### Calculated formation energy, density of states near the Fermi level and volume per atom for crystals of space group P-62m

Below you will find 13 crystals of space group P-62m. Their formation energy, density of states near the Fermi level and volume per atom were calculated with PBEsol, and VASP 6.6.1 was the program used.

| crystal | formation energy (eV/atom) | DOS within 0.2 eV of the Fermi level (states/eV per atom) | volume per atom (Å³) |
|---|---|---|---|
| Hf3As2S3 | −1.1593 | 0.167 | 19.734 |
| ScAgGe | −0.6347 | 0.189 | 17.853 |
| YGaSn | −0.5995 | 0.400 | 22.552 |
| Sc3TiO6 | −3.2385 | 0.481 | 13.921 |
| TiCrP | −1.0481 | 0.529 | 12.395 |
| Ti2Ge | −0.6814 | 0.601 | 15.875 |
| NiPdP | −0.5395 | 0.628 | 12.246 |
| TiNiSi | −0.8732 | 0.631 | 12.791 |
| Li6CoPb2 | 0.0163 | 0.660 | 17.979 |
| NbFeB | −0.6406 | 0.684 | 10.702 |
| LaZnNi | −0.3671 | 0.716 | 18.966 |
| TiRuP | −1.0940 | 0.746 | 13.422 |
| Sc6RhTe2 | −0.8329 | 1.119 | 21.307 |

Within this table, knowing the formation energy of a crystal does not help to predict its density of states near the Fermi level in any clear way.